We calculated the density and band gap of 10 crystals of space group Amm2 that contain oxygen using PBE+D3(BJ) as implemented in VASP 6.6.1. The table below collects the values.

| crystal | density (g/cm³) | band gap (eV) |
|---|---|---|
| ZrHfSi2O8 | 5.655 | 2.7 |
| ZrGePb2O6 | 8.130 | 2.2 |
| MgGeO2 | 4.624 | 1.0 |
| MgPbO2 | 7.683 | 0.7 |
| MgSnO2 | 5.349 | 0.6 |
| CuAuO4 | 7.989 | 0.0 |
| Li3AgO8 | 3.158 | 0.0 |
| AgAu3O8 | 8.457 | 0.0 |
| Cu3AuO8 | 6.497 | 0.0 |
| Zn5CdO6 | 5.159 | 0.0 |

Across these crystals, the density and the band gap appeared to vary independently. The series MgGeO2 1.0 eV, MgSnO2 0.6 eV, MgPbO2 0.7 eV replaced one element by the next one down its group, but the band gap did not change in one direction only.